## Young's modulus and maximum zone-centre phonon frequency without LO shift for a set of crystals of space group Cmcm

We computed the Young's modulus and maximum zone-centre phonon frequency without LO shift of 16 crystals of space group Cmcm with PET-OMAD-S in UPET 0.3.1. The values are listed below. No calculation is needed for the mean atomic mass, which follows from the formula.

| crystal | Young's modulus (GPa) | mean atomic mass (u) | max. phonon at Γ, no LO shift (cm⁻¹) |
|---|---|---|---|
| CdSO4 | 71 | 34.74 | 1192.8 |
| TiNb2N3 | 394 | 45.95 | 695.6 |
| In2PbP2 | 43 | 99.76 | 449.5 |
| HfSi2 | 221 | 78.22 | 438.3 |
| ZrSi | 216 | 59.65 | 393.5 |
| YSi | 149 | 58.50 | 350.3 |
| Li2RuSb2 | 33 | 71.69 | 326.8 |
| NbGe2 | 135 | 79.39 | 251.2 |
| Zn2PdPt | 170 | 108.06 | 217.7 |
| Sn | 36 | 118.71 | 192.2 |
| Cu2AuSn | 67 | 110.69 | 186.0 |
| HfPt | 168 | 186.79 | 154.6 |
| BaSn | 31 | 128.02 | 142.8 |
| InCl | 21 | 75.13 | 130.7 |
| InBr | 22 | 97.36 | 96.9 |
| InI | 25 | 120.86 | 87.9 |

At the two ends of the range in maximum zone-centre phonon frequency without LO shift are CdSO4, with 1192.8 cm⁻¹, and InI, with 87.9 cm⁻¹. In most cases, a higher mean atomic mass goes together with a lower maximum zone-centre phonon frequency without LO shift. A comparison of Zn2PdPt with InCl runs against this tendency: Zn2PdPt has a higher mean atomic mass (108.06 u against 75.13 u), and yet its maximum zone-centre phonon frequency without LO shift, 217.7 cm⁻¹, is higher than the 130.7 cm⁻¹ of InCl. Consider InCl 130.7 cm⁻¹, InBr 96.9 cm⁻¹, InI 87.9 cm⁻¹. Here one element is exchanged for the one below it in the same group, and each exchange lowers the maximum zone-centre phonon frequency without LO shift.